The table lists the band gaps of 8 crystals that contain oxygen, calculated with LAK in VASP 6.6.1. Structures: relaxed in advance with r2SCAN, not with the method used for these values. The column for mean atomic mass follows directly from each formula and involves no calculation of the crystal.

| crystal | structure | mean atomic mass (u) | band gap (eV) |
|---|---|---|---|
| HfTiO | P2/m | 80.79 | 0.0 |
| TiIrO3 | R3c | 57.62 | 0.0 |
| Sr2LaNbO6 | P4/mmm | 50.30 | 0.0 |
| Sr2MnMoO6 | Fm-3m | 42.21 | 0.0 |
| NaBiO3 | R-3c | 55.99 | 0.7 |
| HfGeO4 | Cmmm | 52.52 | 2.6 |
| NaScHf2O6 | Amm2 | 52.09 | 3.8 |
| LaTaO4 | P2/c | 63.98 | 4.6 |

No clear relation between the band gap and the mean atomic mass is apparent in these data.